Mean nearest-neighbour distance and band gap of single layers that contain bromine from calculation

Below are the calculated mean nearest-neighbour distance and band gap of 10 single layers that contain bromine. All values come from vdW-DF-cx calculations in SIESTA 5.4.2.

```
crystal,mean nearest-neighbour distance (Å),band gap (eV)
CoNiBr4,2.541,0.00
YCBr,2.185,0.00
NiSnBr4,2.649,0.42
NiCuBr4,2.534,0.00
BiSbBr6,2.857,2.60
PbBr2,3.052,2.96
CdPb2Br6,2.862,3.18
CoSBr,2.286,0.00
PbIBr,3.121,2.90
FeNiBr4,2.558,0.00
```

Crystals with a larger band gap mostly have a larger mean nearest-neighbour distance as well. CdPb2Br6 and PbIBr run against this tendency. The band gap is 3.18 eV for CdPb2Br6 and 2.90 eV for PbIBr, but the mean nearest-neighbour distance of CdPb2Br6, 2.862 Å, is smaller than that of PbIBr, 3.121 Å. A mean band gap of 3.01 eV is found for the 3 crystals that contain lead, against 0.43 eV for the remaining ones.